The table lists mean nearest-neighbour distance, density of states near the Fermi level and Fermi velocity for 14 crystals of space group P4/mmm that contain ruthenium, calculated at the LDA level with SIESTA. Unlike the other columns, the mean atomic mass is fixed by the formula alone.

```
crystal  mean nearest-neighbour distance (Å)  DOS within 0.2 eV of the Fermi level (states/eV per atom)  mean atomic mass (u)  mean Fermi velocity (×10⁵ m/s)
Pt3Ru                                  2.679                                                       1.27                 171.6                             3.7
RuW                                    2.715                                                       0.95                 142.5                             6.3
TaNbRu2                                2.681                                                       0.83                 119.0                             4.2
TiTaRu2                                2.644                                                       0.76                 107.7                             3.2
TaAlRu2                                2.629                                                       0.22                 102.5                             4.9
TaCo2Ru                                2.582                                                       1.00                 100.0                             3.4
NiAgRu2                                2.567                                                       1.27                  92.2                             3.2
TiNbRu2                                2.637                                                       0.75                  85.7                             3.6
NbAlRu2                                2.628                                                       0.31                  80.5                             4.6
Ga2Ru                                  2.514                                                       0.35                  80.2                             8.8
Al2RhRu                                2.558                                                       0.40                  64.5                             5.7
Al2CuRu                                2.543                                                       0.30                  54.6                             6.7
Al2CoRu                                2.483                                                       0.57                  53.5                             3.8
Al2NiRu                                2.509                                                       0.35                  53.4                             5.4
```

The mean nearest-neighbour distance is largest for RuW, at 2.715 Å, and smallest for Al2CoRu, at 2.483 Å. Mean atomic mass and mean nearest-neighbour distance tend to increase together across the table. TaCo2Ru and TiNbRu2 run against this trend. The mean atomic mass of TaCo2Ru is higher (100.0 u against 85.7 u), but its mean nearest-neighbour distance is smaller (2.582 Å against 2.637 Å).